### Table of films that contain sulfur with minimum direct gap, ionisation energy and electron affinity

This table covers 17 films that contain sulfur. It shows the minimum direct gap, ionisation energy and electron affinity of each. The values were computed with PBEsol, using GPAW.

| crystal | crystal structure | film | minimum direct gap (eV) | ionisation energy (eV) | electron affinity (eV) |
|---|---|---|---|---|---|
| K4TeC4S3N4(010) | – | 13 Å, Te at the surface | 3.566 | 5.575 | 2.0 |
| SrAgSF(100) | P4/nmm | 8.1 Å | 0.946 | 3.936 | 3.0 |
| Zn4SeS3(11-20) | P3m1 | 3.8 Å | 2.920 | 6.116 | 3.2 |
| MgZn3S4(11-20) | P3m1 | 3.8 Å | 3.205 | 6.418 | 3.2 |
| ZnCd2Te2S(11-20) | P3m1 | 4.3 Å | 2.109 | 5.545 | 3.4 |
| Zn2TeS(11-20) | R3m | 8.1 Å | 1.862 | 5.495 | 3.6 |
| Zn3SeS2(100) | Imm2 | 7.7 Å | 2.273 | 5.934 | 3.7 |
| Ge2SnSe2S(11-20) | P3m1 | 4.0 Å | 1.336 | 4.875 | 3.8 |
| CdZnS2(11-20) | P3m1 | 5.9 Å | 2.263 | 6.118 | 3.9 |
| Mg3HgTe3S(11-20) | P3m1 | 11.1 Å | 1.505 | 5.362 | 3.9 |
| Sb4Te3S3(010) | Cm | 8.2 Å | 1.005 | 4.990 | 4.1 |
| GaAgSeS(010) | Cc | 12.3 Å | 1.360 | 5.750 | 4.4 |
| GaInSeS(100) | Pmn2_1 | 3.9 Å | 1.287 | 5.605 | 4.5 |
| NbCo2SbS2(100) | Pmn2_1 | 3.6 Å | 0.319 | 4.821 | 4.6 |
| CdS(10-10) | NiAs type | 9.9 Å | 0.675 | 5.715 | 5.0 |
| Hf2SO3(100) | – | 10 Å, S at the surface | 1.466 | 6.570 | 5.1 |
| Sr3Zn2S5(001) | – | 15 Å, Zn at the surface | 0.601 | 6.533 | 6.2 |

Crystals with a larger minimum direct gap mostly have a smaller electron affinity. This is a tendency, not a strict rule. CdZnS2(11-20) and SrAgSF(100) go against this tendency. CdZnS2(11-20) has the larger minimum direct gap, 2.263 eV against 0.946 eV. Yet its electron affinity is larger, 3.9 eV against 3.0 eV. 7 crystals contain zinc. Their mean minimum direct gap is 2.176 eV. The mean for the others is 1.347 eV. K4TeC4S3N4(010) has the largest minimum direct gap in the table, at 3.566 eV. NbCo2SbS2(100) has the smallest, at 0.319 eV.